Density and formation energy of crystals of space group P-6m2

So what we're looking at is density and formation energy for 6 crystals of space group P-6m2, all calculated with WC in SIESTA.

<table>
<tr><th>crystal</th><th>density (g/cm³)</th><th>formation energy (eV/atom)</th></tr>
<tr><td>KZn4AsO3</td><td>4.8</td><td>-0.99</td></tr>
<tr><td>La2Be3As4</td><td>4.7</td><td>-0.50</td></tr>
<tr><td>Nb4Sb2O</td><td>8.1</td><td>-0.44</td></tr>
<tr><td>K2ZnCdAs2</td><td>4.1</td><td>-0.40</td></tr>
<tr><td>CaYMg4</td><td>2.4</td><td>-0.11</td></tr>
<tr><td>AlSb2P3</td><td>4.0</td><td>0.17</td></tr>
</table>

There's a tendency here in the other direction. Where the formation energy is higher, the density is usually lower. Against the trend, Nb4Sb2O has a higher formation energy than KZn4AsO3, -0.44 eV/atom against -0.99 eV/atom, and a density that is higher, 8.1 g/cm³ against 4.8 g/cm³. The formation energy spans from -0.99 eV/atom for KZn4AsO3 up to 0.17 eV/atom for AlSb2P3. Take the 3 crystals that contain arsenic. Their mean formation energy is -0.63 eV/atom. For the remaining crystals it's -0.13 eV/atom.